The table below holds calculated values of surface energy and mean nearest-neighbour distance for 11 films with (010) faces that contain molybdenum. All of them come from EAM runs in LAMMPS.

```json
[
  {"crystal": "TaWMo2(010)", "crystal structure": "Cmm2", "film": "9.1 Å", "surface energy (J/m²)": 2.223, "mean nearest-neighbour distance (Å)": 2.730},
  {"crystal": "W2Mo(010)", "crystal structure": "Cmmm", "film": "9.5 Å", "surface energy (J/m²)": 2.684, "mean nearest-neighbour distance (Å)": 2.731},
  {"crystal": "TaWMo(010)", "crystal structure": "Fmm2", "film": "4.6 Å", "surface energy (J/m²)": 2.239, "mean nearest-neighbour distance (Å)": 2.708},
  {"crystal": "TaW2Mo(010)", "crystal structure": "Cmm2", "film": "4.5 Å", "surface energy (J/m²)": 2.316, "mean nearest-neighbour distance (Å)": 2.707},
  {"crystal": "TiMo4(010)", "crystal structure": "Fmmm", "film": "9.0 Å", "surface energy (J/m²)": 1.998, "mean nearest-neighbour distance (Å)": 2.727},
  {"crystal": "W4Mo(010)", "crystal structure": "Fmmm", "film": "8.9 Å", "surface energy (J/m²)": 2.486, "mean nearest-neighbour distance (Å)": 2.718},
  {"crystal": "TiTaMo2(010)", "crystal structure": "Imm2", "film": "8.9 Å", "surface energy (J/m²)": 1.949, "mean nearest-neighbour distance (Å)": 2.748},
  {"crystal": "TaMo4(010)", "crystal structure": "Fmmm", "film": "4.5 Å", "surface energy (J/m²)": 2.135, "mean nearest-neighbour distance (Å)": 2.698},
  {"crystal": "Ta2WMo3(010)", "crystal structure": "Amm2", "film": "4.6 Å", "surface energy (J/m²)": 2.188, "mean nearest-neighbour distance (Å)": 2.705},
  {"crystal": "WMo2(010)", "crystal structure": "Cmmm", "film": "6.7 Å", "surface energy (J/m²)": 2.460, "mean nearest-neighbour distance (Å)": 2.708},
  {"crystal": "TaMo5(010)", "crystal structure": "Cmmm", "film": "6.7 Å", "surface energy (J/m²)": 2.081, "mean nearest-neighbour distance (Å)": 2.734}
]
```

Sorting by the mean nearest-neighbour distance leaves the surface energy without any clear pattern.